Calculated volume per atom, formation energy and minimum direct gap of crystals of space group Cm

Calculations with PBEsol, performed in VASP 6.6.1, provide the volume per atom, formation energy and minimum direct gap of 6 crystals of space group Cm, which are shown in the table.

```
crystal       volume per atom (Å³)  formation energy (eV/atom)  minimum direct gap (eV)
Al2Ga3Sb3P2                 25.045                      -0.221                     0.35
Sn2Pb8Te5Se5                30.401                      -0.423                     0.22
Al5As2P3                    21.406                      -0.514                     1.71
Mg4Pb4SeS7                  26.867                      -0.858                     1.62
Y3Al2GaIn2N8                11.905                      -0.882                     1.44
ZrTi2GeO8                   11.901                      -2.862                     2.95
```

In general, the volume per atom is smaller where the minimum direct gap is larger, with some exceptions. Not every pair follows this rule. With 1.71 eV against 1.44 eV, Al5As2P3 has a larger minimum direct gap than Y3Al2GaIn2N8, but its volume per atom is larger: 21.406 Å³ compared with 11.905 Å³. Of all the entries, Sn2Pb8Te5Se5 shows the smallest minimum direct gap and ZrTi2GeO8 the largest, with values of 0.22 eV and 2.95 eV respectively.